### Crystals that contain tin, computed band gap, formation energy and mean nearest-neighbour distance

Calculated values of band gap, formation energy and mean nearest-neighbour distance for 10 crystals that contain tin follow. Method: BLYP. Program: SIESTA. The mean atomic mass requires no calculation beyond the formula. Band gaps calculated with BLYP are usually smaller than measured ones.

| crystal | structure | mean atomic mass (u) | band gap (eV) | formation energy (eV/atom) | mean nearest-neighbour distance (Å) |
|---|---|---|---|---|---|
| Sr3CaHg2Sn2 | P-4m2 | 117.7 | 0.2 | -0.7263 | 3.51 |
| SnHClO | Pmm2 | 42.8 | 1.6 | -1.0311 | 1.84 |
| Mn2NiSnO6 | R3 | 38.3 | 0.0 | -1.4734 | 2.01 |
| Mn2FeSnO6 | R3 | 38.0 | 0.0 | -1.5391 | 2.02 |
| Mn2CdSnO6 | R3 | 43.7 | 0.0 | -1.5606 | 2.05 |
| HfSn2Pb3O9 | Cmmm | 78.8 | 1.3 | -1.7523 | 2.23 |
| NaLaSn2O6 | I-42m | 49.5 | 1.0 | -2.0364 | 2.21 |
| Sr2NbSnO6 | P4/mmm | 48.3 | 0.0 | -2.7031 | 2.23 |
| Ba2NbSnO6 | P4/mmm | 58.2 | 0.0 | -2.7405 | 2.26 |
| Sr2TiSnO6 | P4/mmm | 43.8 | 2.0 | -2.7886 | 2.18 |

No clear relation between the band gap and the mean atomic mass is seen in this table.